# Crystals that contain arsenic: minimum optical phonon frequency, bulk modulus and volume per atom

Using VASP 6.6.1 with LDA, we computed the minimum optical phonon frequency, bulk modulus and volume per atom of 12 crystals that contain arsenic. The table gives the values. The mean atomic mass was not a result of the calculations. It follows from the formula.

```
crystal     structure  min. optical phonon at Γ (cm⁻¹)  bulk modulus (GPa)  mean atomic mass (u)  volume per atom (Å³)
Ca2AsI           R-3m                               70                38.1                    70                 28.49
In6Sb2As3P       Pmm2                               29                56.1                    99                 29.04
GaInSbAs         P3m1                               39                57.6                    95                 27.63
Al3Sb2As        I-4m2                               60                61.3                    67                 26.59
GaIn2As3        I-4m2                               50                63.7                    87                 25.63
AlGaIn4As6       P3m1                               31                63.7                    84                 25.74
Al2GaSbAs2       P3m1                               48                65.7                    66                 24.42
Al4Sb2AsP         I-4                               77                67.9                    57                 24.73
Al2AsP         Pmn2_1                               88                82.3                    40                 21.28
Al3AsP2          Imm2                              107                84.7                    36                 20.90
Al4AsP3          Pmm2                               97                85.9                    34                 20.71
PtAs2            C2/c                               62               110.5                   115                 19.24
```

- Of the crystals in the table, Al3AsP2 had the highest minimum optical phonon frequency (107 cm⁻¹) and In6Sb2As3P the lowest minimum optical phonon frequency (29 cm⁻¹).
- There was a general trend in the table for the minimum optical phonon frequency to be lower when the mean atomic mass was higher.
- An exception to this was found in PtAs2 compared with AlGaIn4As6: 115 u against 84 u for the mean atomic mass, which is higher for PtAs2, but 62 cm⁻¹ against 31 cm⁻¹ for the minimum optical phonon frequency, which is higher for PtAs2.
- Another case that did not fit was Ca2AsI compared with Al2GaSbAs2. With 70 u, Ca2AsI had the higher mean atomic mass of the two (Al2GaSbAs2: 66 u). Its minimum optical phonon frequency, however, was higher, with 70 cm⁻¹ for Ca2AsI and 48 cm⁻¹ for Al2GaSbAs2.
- For the 4 crystals that contain indium, the mean minimum optical phonon frequency came to 37 cm⁻¹, compared with 76 cm⁻¹ for the others.

Some of these crystals exist only on paper, and calculations of this kind do not tell whether they can be made.